**Films with (100) faces compared by surface energy and ionisation energy**

Below are 9 films with (100) faces. For each, surface energy and ionisation energy were computed with PBEsol in GPAW 26.7.0.

```
crystal           crystal structure    film  surface energy (J/m²)  ionisation energy (eV)
MgHg2Te3(100)                 I-4m2   4.6 Å                   0.20                   5.288
MgGeO3(100)                    C2/m   6.2 Å                   0.32                   7.898
Sc2GeTe2Se2(100)               Imm2   8.4 Å                   0.33                   4.548
NbSi2BiO8(100)                I-4m2   3.4 Å                   0.73                   6.482
Sn3PbO8(100)                   Cmmm   6.8 Å                   0.98                   7.737
ScTaO4(100)                   I-4m2   5.9 Å                   1.06                   6.356
ZrO2(100)                  P4_2/nmc  10.8 Å                   1.18                   5.824
GeO2(100)                      Pbcn   6.5 Å                   1.63                   8.437
ZnGeN2(100)                  Pna2_1  13.6 Å                   1.79                   5.548
```

No clear link between surface energy and ionisation energy appears here. The surface energy ranges from 0.20 J/m² for MgHg2Te3(100) to 1.79 J/m² for ZnGeN2(100).